CHGNet 0.3.0 calculations in the chgnet package give the mean nearest-neighbour distance and surface energy shown below for 13 films with (10-10) faces.

| crystal | crystal structure | film | mean nearest-neighbour distance (Å) | surface energy (J/m²) |
|---|---|---|---|---|
| GaN(10-10) | wurtzite | 5.6 Å | 1.88 | 0.971 |
| CoPdO2(10-10) | R-3m | 5.0 Å | 1.88 | 0.744 |
| CrAg2O2(10-10) | P-3m1 | 7.6 Å | 2.08 | 0.727 |
| InN(10-10) | wurtzite | 12.2 Å | 2.15 | 0.649 |
| NbN(10-10) | NiAs type | 7.7 Å | 2.16 | 0.774 |
| Ni(10-10) | hcp | 4.3 Å | 2.41 | 1.905 |
| Mg6Te2SeS3(10-10) | P31m | 6.4 Å | 2.48 | 0.312 |
| MgCd5SeS5(10-10) | P31m | 6.2 Å | 2.50 | 0.198 |
| FeSe(10-10) | NiAs type | 13.3 Å | 2.51 | 0.344 |
| FeSb(10-10) | NiAs type | 6.8 Å | 2.54 | 0.575 |
| FeTe(10-10) | NiAs type | 14.3 Å | 2.58 | 0.333 |
| CrSe(10-10) | NiAs type | 9.8 Å | 2.62 | 0.276 |
| Ti(10-10) | hcp | 10.1 Å | 2.72 | 0.634 |

A larger mean nearest-neighbour distance mostly goes with a lower surface energy. An exception: Ti(10-10) has the larger mean nearest-neighbour distance (2.72 Å against 2.50 Å for MgCd5SeS5(10-10)) but a higher surface energy (0.634 J/m² against 0.198 J/m²).